# Calculated formation energy and volume per atom for crystals of three elements

Using PBE+D3 in CP2K 2026.2, we computed the formation energy and volume per atom of 13 crystals of three elements. The table summarizes these results.

```
crystal   structure  formation energy (eV/atom)  volume per atom (Å³)
SiCO4          P2_1                       -1.73                 10.00
B4SbAs3       P-43m                        0.14                 14.87
Si2Ge3C        Imm2                        0.35                 18.15
As4S3O3          C2                       -0.57                 21.17
Li2AgBr3       C2/m                       -1.33                 22.00
MgSiAs2       I-42d                       -0.34                 23.68
SiSnS4           P2                       -0.47                 24.76
Al4BiAs3       P3m1                       -0.29                 25.42
SiSnSe4          P2                       -0.25                 28.95
Ga3InSb4       Amm2                       -0.16                 31.30
AlGaBi2         R3m                        0.04                 33.06
Rb3HI2       P4/mmm                       -1.15                 49.47
Cs3HI2       P4/mmm                       -1.19                 57.97
```

We find no clear trend between the volume per atom and the formation energy. Cs3HI2 has the largest volume per atom in the table, at 57.97 Å³. SiCO4 has the smallest, at 10.00 Å³.